For 9 crystals of space group Pm-3m, the Poisson's ratio, density and Young's modulus were calculated with PBEsol using CP2K, and the results are gathered in the following table.

```
crystal   Poisson's ratio  density (g/cm³)  Young's modulus (GPa)
CdNi3C               0.35              8.9                 195.74
LaRh3B               0.32              9.9                 195.35
HfRh3B               0.30             12.1                 292.33
Ba3ZnO               0.29              5.0                  42.09
CdPb3Se4             0.28              7.8                  71.26
La4Bi3Sb             0.27              7.6                  73.33
K4ICl3               0.27              2.3                  21.72
Pb4Se3S              0.26              7.8                  74.63
YIn3N4               0.24              7.6                 256.17
```

The highest density in the table is found for HfRh3B, namely 12.1 g/cm³, and the lowest for K4ICl3, namely 2.3 g/cm³. The Young's modulus and the density broadly move together in this set, so that crystals with a higher Young's modulus mostly show a higher density as well. The comparison between YIn3N4 and LaRh3B does not fit this picture. The Young's modulus of YIn3N4 is 256.17 GPa, higher than the 195.35 GPa of LaRh3B, but the density of YIn3N4 is lower, at 7.6 g/cm³ compared with 9.9 g/cm³.